Here you find calculated mean nearest-neighbour distance and surface energy for 11 films with (010) faces. The method is PET-OMat-S, and the program is UPET.

```
crystal           crystal structure    film  mean nearest-neighbour distance (Å)  surface energy (J/m²)
Cu2SnS3(010)                     Cc  11.4 Å                                 2.31                   0.40
Nb2Se3(010)                  P2_1/m   3.4 Å                                 2.52                   0.57
Al3Ga2As3P2(010)                 Cm   5.9 Å                                 2.39                   0.75
PdPt5Ge3(010)                  Amm2   5.9 Å                                 2.52                   1.21
Ta2GeTe(010)                   Imm2   5.4 Å                                 2.69                   1.48
Al3CoNi2(010)                  Cmmm  18.4 Å                                 2.46                   1.56
MgGeN2(010)                  Pna2_1   6.6 Å                                 1.87                   1.63
NiCu5(010)                     C2/m   3.8 Å                                 2.46                   1.76
Al2CoNi(010)                 Pmc2_1   9.8 Å                                 2.34                   1.80
Sc2AlN3(010)                   C2/c   9.3 Å                                 2.04                   2.35
Fe2Ni(010)                     Immm   5.1 Å                                 2.47                   2.40
```

Fe2Ni(010) has the highest surface energy in the table, with 2.40 J/m². Cu2SnS3(010) has the lowest surface energy, with 0.40 J/m². Plot mean nearest-neighbour distance against surface energy for these crystals. The points show no clear pattern. Group the crystals by whether they contain nickel. The 4 that do have a mean surface energy of 1.88 J/m². Those that do not have a mean of 1.20 J/m².